**Mean nearest-neighbour distance, work function, density of states near the Fermi level and band gap of single layers that contain oxygen**

The mean nearest-neighbour distance, work function, density of states near the Fermi level and band gap shown for these 8 single layers that contain oxygen come from PBEsol calculations run in the unnamed code.

```
crystal	mean nearest-neighbour distance (Å)	work function (eV)	DOS within 0.2 eV of the Fermi level (states/eV per atom)	band gap (eV)
CoNiO4	1.854	7.615	0.4	0.000
FeNiO4	1.855	7.245	0.4	0.000
FeClO	2.035	6.287	1.0	0.000
NbO2	2.064	7.078	0.8	0.000
TaO2	2.067	6.867	0.9	0.000
VClO	2.078	5.210	0.8	0.000
TiClO	2.124	5.160	0.5	0.000
VBrO	2.130	4.933	0.8	0.000
```

The largest mean nearest-neighbour distance is found for VBrO and the smallest for CoNiO4, with 2.130 Å and 1.854 Å. Where the work function is larger, the mean nearest-neighbour distance is usually smaller. Compared with FeClO, NbO2 has the larger work function (7.078 eV against 6.287 eV) and still the larger mean nearest-neighbour distance (2.064 Å against 2.035 Å).